## Results for elemental crystals: density and volume per atom

For 8 elemental crystals, the density and volume per atom come from calculations with MACE-MPA-0 in MACE 0.3.16. The table collects them.

| crystal | density (g/cm³) | volume per atom (Å³) |
|---|---|---|
| Mg (R-3m) | 1.8 | 22.807 |
| Mg (Cmcm) | 1.8 | 22.754 |
| Si (diamond) | 2.3 | 20.429 |
| C (diamond) | 3.5 | 5.725 |
| Zr (bcc) | 6.5 | 23.318 |
| In (I-43m) | 6.9 | 27.752 |
| Hg (fcc) | 11.1 | 29.960 |
| Pt (hcp) | 20.4 | 15.873 |

The volume per atom is largest for Hg (29.960 Å³) and smallest for C (5.725 Å³). The density does not follow the volume per atom in any clear way here. The density follows from the mean atomic mass over the volume per atom. For mass in u and volume in Å³, the factor 1.6605 converts the result to g/cm³.